Using VASP with revTPSS, we calculated the change in volume per atom and density of states near the Fermi level of 9 point defects in crystals that contain tungsten. The table summarizes the values.

| crystal | crystal structure | defect | change in volume (%) | DOS within 0.4 eV of the Fermi level (states/eV per atom) |
|---|---|---|---|---|
| ZrWC | P3m1 | Hf-doped, cell of 27 atoms | -0.302 | 0.54 |
| WP | I4_1md | S-doped, cell of 36 atoms | -0.003 | 0.50 |
| RuWN | P4/nmm | 25% C | 0.951 | 0.63 |
| WSiGe | I4mm | 20% Ta | 1.444 | 0.24 |
| TiWN | Cm | 11.1% Zr | 1.550 | 0.40 |
| W2Si3Ge | I4_1md | Sn-doped, cell of 24 atoms | 2.709 | 0.17 |
| TaWMo2Si8 | Pmmm | 12.5% In | 5.604 | 0.30 |
| W2MoC3 | P-6m2 | 16.7% P | 5.845 | 0.22 |
| W3MoB8 | P3m1 | 12.5% O | 12.347 | 0.31 |

- The largest change in volume per atom in the table belongs to W3MoB8 with 12.5% O (12.347 %), and the smallest belongs to Hf-doped ZrWC (-0.302 %).
- The density of states near the Fermi level and the change in volume per atom mostly move in opposite directions. A crystal with a higher density of states near the Fermi level usually has a smaller change in volume per atom.
- One exception: W3MoB8 with 12.5% O has a higher density of states near the Fermi level than Sn-doped W2Si3Ge (0.31 states/eV per atom against 0.17 states/eV per atom), while the change in volume per atom of W3MoB8 with 12.5% O is larger (12.347 % against 2.709 %).
- Taking the 3 crystals that contain molybdenum as one group, their mean change in volume per atom is 7.932 %. The remaining crystals have a mean of 1.058 %.